## Densities of states near the Fermi level of crystals that contain vanadium

Values: densities of states near the Fermi level of 15 crystals that contain vanadium, obtained from revPBE calculations run in GPAW 26.7.0. The crystal structures were relaxed beforehand with PBE. No calculation is needed for the mean atomic mass: the formula gives it.

| crystal | structure | mean atomic mass (u) | DOS within 0.2 eV of the Fermi level (states/eV per atom) |
|---|---|---|---|
| V2O5 | I4/mmm | 25.98 | 0.32 |
| TiVSi4 | F222 | 35.19 | 0.34 |
| Sr2VO4 | I4/mmm | 41.45 | 0.33 |
| TiVSi3Ge | C2 | 42.62 | 0.35 |
| NbVN2 | P3m1 | 42.97 | 0.55 |
| Ti2NbVSi4 | Pmm2 | 43.99 | 0.62 |
| VCo2Ni2Si3 | Pm | 46.31 | 0.50 |
| VSiGe | F222 | 50.55 | 0.61 |
| VGaGeC | R3m | 51.33 | 0.62 |
| TiVCo2 | Pmm2 | 54.17 | 1.24 |
| Rb4VS4 | P-43m | 57.89 | 0.59 |
| TaVC2 | R-3m | 63.98 | 0.42 |
| HfTaV2Si4 | Pmmm | 71.71 | 0.61 |
| TaVSe5 | I4mm | 89.54 | 0.55 |
| HfVW | Imma | 137.76 | 1.26 |

Of all entries, HfVW has the highest density of states near the Fermi level, at 1.26 states/eV per atom, while V2O5 has the lowest, at 0.32 states/eV per atom. Broadly, mean atomic mass and density of states near the Fermi level rise together, so a higher mean atomic mass usually means a higher density of states near the Fermi level. TaVC2 goes against this: its mean atomic mass is higher than that of Ti2NbVSi4 (63.98 u against 43.99 u), yet its density of states near the Fermi level is lower (0.42 states/eV per atom against 0.62 states/eV per atom).